# How crystals that contain fluorine compare in band gap and maximum atomic spin moment

For 11 crystals that contain fluorine, the band gap and maximum atomic spin moment were calculated with PBE in CP2K, and the table gathers the results. The mean atomic mass is not a calculated result. It follows directly from the chemical formula.

| crystal | structure | band gap (eV) | mean atomic mass (u) | max. spin moment of an atom (μB) |
|---|---|---|---|---|
| MgCoF4 | Cmmm | 0.78 | 26.54 | 2.86 |
| Mn2HF | P-4m2 | 0.00 | 32.47 | 3.86 |
| MgMn2F6 | P-3m1 | 2.43 | 27.57 | 4.96 |
| KMnF3 | cubic perovskite | 2.64 | 30.21 | 4.83 |
| Li4NiF7 | F-43m | 0.00 | 18.29 | 0.89 |
| TiInF4 | P-43m | 0.00 | 39.78 | 0.98 |
| KNiF3 | cubic perovskite | 1.75 | 30.96 | 1.61 |
| KCrF3 | C2/m | 0.29 | 29.62 | 4.02 |
| FeF2 | rutile | 0.45 | 31.28 | 3.87 |
| MnClF | half-Heusler | 2.68 | 36.46 | 4.90 |
| K6CrRhF12 | R-3m | 2.01 | 30.87 | 3.01 |

Li4NiF7 has the smallest maximum atomic spin moment in the set, 0.89 μB, while that of MgMn2F6 is the largest, at 4.96 μB. As a rule, though not without exceptions, the maximum atomic spin moment is larger where the band gap is larger. One pair that goes against it is KNiF3 and Mn2HF. Although KNiF3 has the larger band gap, 1.75 eV compared with 0.00 eV, its maximum atomic spin moment of 1.61 μB is smaller than the 3.86 μB of Mn2HF. K6CrRhF12 and KCrF3 also go against the trend: K6CrRhF12 has the larger band gap, 2.01 eV against 0.29 eV, yet its maximum atomic spin moment is smaller than that of KCrF3, 3.01 μB against 4.02 μB. Splitting the table helps: the 4 entries that contain manganese average 4.64 μB in maximum atomic spin moment, the remaining ones 2.46 μB.